The entries in the table are the formation energy, mean nearest-neighbour distance and density of 20 crystals of space group I4/mmm, computed with PBEsol in VASP. Unlike the other columns, the mean atomic mass needs no calculation. It is fixed by the formula alone.

<table>
<tr><th>crystal</th><th>formation energy (eV/atom)</th><th>mean nearest-neighbour distance (Å)</th><th>density (g/cm³)</th><th>mean atomic mass (u)</th></tr>
<tr><td>Cu3Pb</td><td>0.248</td><td>2.74</td><td>11.1</td><td>99.46</td></tr>
<tr><td>Ag3Au5</td><td>-0.055</td><td>2.87</td><td>16.2</td><td>163.56</td></tr>
<tr><td>Na5Li3F8</td><td>-2.753</td><td>2.19</td><td>2.7</td><td>17.98</td></tr>
<tr><td>LuRu2Si2</td><td>-0.885</td><td>2.50</td><td>9.0</td><td>86.66</td></tr>
<tr><td>Ga2Cu2SeS3</td><td>-0.312</td><td>2.45</td><td>5.7</td><td>55.21</td></tr>
<tr><td>Sn3SeS2</td><td>-0.449</td><td>2.86</td><td>5.6</td><td>83.20</td></tr>
<tr><td>LuNi2Ge2</td><td>-0.689</td><td>2.46</td><td>9.6</td><td>87.52</td></tr>
<tr><td>Ca2Sb</td><td>-0.908</td><td>3.17</td><td>3.7</td><td>67.31</td></tr>
<tr><td>Re3Mo</td><td>0.128</td><td>2.76</td><td>18.3</td><td>163.65</td></tr>
<tr><td>Ti2In</td><td>-0.175</td><td>2.85</td><td>6.4</td><td>70.18</td></tr>
<tr><td>Hf2GeO6</td><td>-2.732</td><td>2.14</td><td>9.6</td><td>58.40</td></tr>
<tr><td>W2Mo</td><td>-0.008</td><td>2.73</td><td>16.4</td><td>154.54</td></tr>
<tr><td>Sr2Fe2S2OF2</td><td>-2.078</td><td>2.30</td><td>4.9</td><td>45.01</td></tr>
<tr><td>Zr2TiC3</td><td>-0.855</td><td>2.22</td><td>6.2</td><td>44.39</td></tr>
<tr><td>Cr2Pd5Pt</td><td>-0.091</td><td>2.71</td><td>12.2</td><td>103.90</td></tr>
<tr><td>Ba4TiTa2FeO12</td><td>-2.962</td><td>2.13</td><td>7.6</td><td>60.35</td></tr>
<tr><td>Sr3Cr2Br2O5</td><td>-2.388</td><td>2.29</td><td>5.2</td><td>50.55</td></tr>
<tr><td>Li3Cl2F</td><td>-2.155</td><td>2.11</td><td>2.2</td><td>18.45</td></tr>
<tr><td>ZrPb2O4</td><td>-2.064</td><td>2.16</td><td>8.7</td><td>81.37</td></tr>
<tr><td>Ni2PtSi6</td><td>-0.452</td><td>2.36</td><td>6.3</td><td>53.44</td></tr>
</table>

- As a rule, though not always, a crystal with a higher formation energy also has a larger mean nearest-neighbour distance.
- The trend does not hold for Cr2Pd5Pt and Ca2Sb. With -0.091 eV/atom, Cr2Pd5Pt has the higher formation energy (against -0.908 eV/atom for Ca2Sb), but its mean nearest-neighbour distance is smaller: 2.71 Å against 3.17 Å.
- The highest formation energy in the table belongs to Cu3Pb (0.248 eV/atom), the lowest to Ba4TiTa2FeO12 (-2.962 eV/atom).
- The 5 crystals that contain oxygen have a mean formation energy of -2.445 eV/atom, compared with -0.627 eV/atom for the rest.